The table lists bulk modulus, Poisson's ratio and density for 12 crystals of four elements, calculated with PET-OMat-S in UPET.

| crystal | bulk modulus (GPa) | Poisson's ratio | density (g/cm³) |
|---|---|---|---|
| CrW3CN3 (Pm) | 338.0 | 0.2966 | 13.691 |
| TiVW2N2 (C222) | 223.1 | 0.3357 | 11.527 |
| W2MoSi4Ge2 (C2/m) | 193.9 | 0.2037 | 9.370 |
| TiTaPb2O6 (P4/mmm) | 171.8 | 0.3073 | 9.299 |
| ZrCrMo4N6 (P3m1) | 287.7 | 0.2452 | 8.301 |
| Mn4Co2SiSn (P-4m2) | 194.1 | 0.3087 | 8.192 |
| Nb4Co4SiGe3 (P-43m) | 180.9 | 0.2823 | 7.649 |
| CdNi4HgO8 (I-4m2) | 121.4 | 0.3543 | 6.869 |
| ZnCdCu2O4 (Cm) | 108.2 | 0.4100 | 5.856 |
| BaSrZr2O6 (Fm-3m) | 149.9 | 0.2482 | 5.621 |
| CsCdI2Cl (Pmmm) | 18.2 | 0.3059 | 4.524 |
| Zn5CdSe2S4 (P3m1) | 60.6 | 0.3027 | 4.510 |

The bulk modulus is highest for CrW3CN3, at 338.0 GPa, and lowest for CsCdI2Cl, at 18.2 GPa. By and large, the crystals with the higher density are also those with the higher bulk modulus. Against this tendency, the density of W2MoSi4Ge2 exceeds that of ZrCrMo4N6 (9.370 g/cm³ against 8.301 g/cm³), while its bulk modulus is lower: 193.9 GPa against 287.7 GPa.